**Overview of densities in crystals of space group R3m that contain tellurium**

This table collects 7 crystals of space group R3m that contain tellurium. Their densities were calculated with VASP 6.6.1 at the PBEsol level. Unlike the other columns, the mean atomic mass is worked out from the formula alone.

```
crystal       density (g/cm³)  mean atomic mass (u)
Hg5Te4S                   7.8                 154.5
Hg5Te3Se2                 7.9                 154.4
SnPbTe2                   7.3                 145.3
CdTe                      5.8                 120.0
Zn3Cd2Te2Se3              5.6                  91.3
Zn5Hg2TeS6                5.6                  74.9
Zn2Cd2TeS3                5.0                  72.4
```

- On the whole, mean atomic mass and density rise together here: a higher mean atomic mass usually comes with a higher density.
- An example that goes the other way: the mean atomic mass of Hg5Te4S (154.5 u) is higher than that of Hg5Te3Se2 (154.4 u), and still Hg5Te4S has a lower density, 7.8 g/cm³ compared with 7.9 g/cm³.
- Mean atomic mass in u, divided by volume per atom in Å³, times 1.6605, gives the density in g/cm³.
- Of the crystals in the table, 3 contain zinc. Their mean density is 5.4 g/cm³, while the rest average 7.2 g/cm³.
- Among the crystals in the table, Hg5Te3Se2 has the highest density at 7.9 g/cm³, and Zn2Cd2TeS3 has the lowest at 5.0 g/cm³.